The table lists the bulk modulus and volume per atom of 14 crystals of space group Amm2 that contain aluminium, calculated with PBEsol in VASP 6.6.1.

```
crystal      bulk modulus (GPa)  volume per atom (Å³)
AlB3P4                      133                 13.73
Al2B2AsP3                   110                 16.26
AlB3Sb4                      83                 20.70
Al2Ga2AsP3                   82                 20.89
Al2GaInAs3P                  69                 23.43
Al3BSb2As2                   67                 23.24
Al2In2As3P                   67                 24.70
Al2In2SbP3                   67                 24.82
Al3GaSbAs3                   64                 24.43
Mg3Al5                       60                 18.20
La2AlSi                      57                 26.20
Al4Sb3As                     57                 27.66
Al3GaSb3As                   56                 27.61
Al2In2BiAs3                  55                 27.54
```

Among the listed crystals, volume per atom is largest for Al4Sb3As (27.66 Å³) and smallest for AlB3P4 (13.73 Å³). In most cases the bulk modulus is lower where the volume per atom is larger. Al2GaInAs3P deviates from this trend: its volume per atom (23.43 Å³) exceeds that of Mg3Al5 (18.20 Å³), yet its bulk modulus (69 GPa) is higher than that of Mg3Al5 (60 GPa).